# Crystals of space group P6_3/mmc compared by volume per atom and density

For 14 crystals of space group P6_3/mmc, the volume per atom and density were calculated in the unnamed plane-wave code at the PBE level and are listed below. Unlike the other columns, the mean atomic mass is taken from the formula rather than calculated.

```
crystal  mean atomic mass (u)  volume per atom (Å³)  density (g/cm³)
LiH3                      2.5                   9.2             0.45
Sc                       45.0                  27.5             2.72
NaI2                     92.3                  40.4             3.80
LiSnH3                   25.7                  10.0             4.28
Ca3W                     76.0                  28.8             4.38
Y                        88.9                  32.6             4.53
B2Se                     33.5                  11.9             4.67
Si2Ge3                   54.8                  19.3             4.73
Cr2AlC                   35.7                  11.1             5.35
MoS                      64.0                  17.7             6.01
La                      138.9                  37.3             6.20
MoTe2                   117.0                  27.8             7.00
Mo3N                     75.5                  13.7             9.17
Rh                      102.9                  14.1            12.15
```

Crystals with a larger volume per atom mostly have a higher mean atomic mass as well, though not in every case. Against the tendency, Sc shows a larger volume per atom than Mo3N (27.5 Å³ vs. 13.7 Å³), while its mean atomic mass is lower (45.0 u vs. 75.5 u).

Ca3W and Rh form a further exception. Ca3W has the larger volume per atom (28.8 Å³ against 14.1 Å³), yet its mean atomic mass (76.0 u) is lower than that of Rh (102.9 u). Volume per atom ranges from 9.2 Å³ for LiH3 up to 40.4 Å³ for NaI2.